We ran r2SCAN calculations in the unnamed code on 16 crystals of three elements, and what you see in the table are the resulting net spin moments per atom. The structures weren't relaxed again. They had been relaxed with PBEsol before. You get the mean atomic mass straight from the formula, so it isn't a calculated result.

| crystal | mean atomic mass (u) | net moment per atom (μB) |
|---|---|---|
| Nd2CuO4 (I4/mmm) | 59 | 0.0 |
| Mn2CrTe3 (C2/m) | 91 | 0.2 |
| VAsH (Cmmm) | 42 | 0.2 |
| Ni2Pt7Ir (Cm) | 168 | 0.3 |
| SrRuS3 (Imma) | 57 | 0.4 |
| Al2Co3Cu3 (Fmmm) | 53 | 0.4 |
| CoIrW (Imma) | 145 | 0.5 |
| MnCoB2 (Pmc2_1) | 34 | 0.5 |
| TaMnB2 (Amm2) | 64 | 0.6 |
| NbCoCu (Imma) | 72 | 0.6 |
| HfMn6Sn6 (P6/mmm) | 94 | 1.1 |
| MnNi2Sn (Heusler) | 73 | 1.1 |
| CrFeRh2 (Pmmm) | 78 | 1.3 |
| Co8PdRu (P2/c) | 68 | 1.6 |
| FeCoNi (I4mm) | 58 | 1.8 |
| HoFe2Sn2 (I4/mmm) | 103 | 1.9 |

So here the mean atomic mass doesn't follow the net spin moment per atom in any obvious way. Take the 3 crystals that contain iron. Their mean net spin moment per atom is 1.7 μB. For the remaining crystals it's 0.6 μB. The net spin moment per atom spans from 0.0 μB for Nd2CuO4 up to 1.9 μB for HoFe2Sn2.